For 8 crystals of two elements, the table gives the density, volume per atom, elastic constant C11 and bulk modulus, as calculated with vdW-DF3-opt2 in Quantum ESPRESSO.

| crystal | density (g/cm³) | volume per atom (Å³) | C11 (GPa) | bulk modulus (GPa) |
|---|---|---|---|---|
| HgSe (zinc blende) | 7.76 | 29.91 | 54.82 | 47 |
| CdSe (zinc blende) | 5.48 | 29.01 | 59.01 | 49 |
| Si5Sn (I-4m2) | 3.19 | 22.46 | 152.96 | 78 |
| CuO (rock salt) | 7.10 | 9.30 | 231.04 | 198 |
| ZnO (rock salt) | 6.83 | 9.89 | 246.58 | 180 |
| Zr3C2 (P-3m1) | 6.40 | 15.46 | 320.01 | 148 |
| MgB2 (P6/mmm) | 2.67 | 9.52 | 434.15 | 150 |
| ZrN (rock salt) | 7.30 | 11.97 | 563.49 | 261 |

Range of the elastic constant C11: from 54.82 GPa for HgSe to 563.49 GPa for ZrN. Elastic constant C11 and bulk modulus mostly rise together: a higher elastic constant C11 usually means a higher bulk modulus. Counterexample: Zr3C2 and CuO. Elastic constant C11: 320.01 GPa and 231.04 GPa. Bulk modulus: 148 GPa and 198 GPa. So Zr3C2 has the higher elastic constant C11 and yet the lower bulk modulus.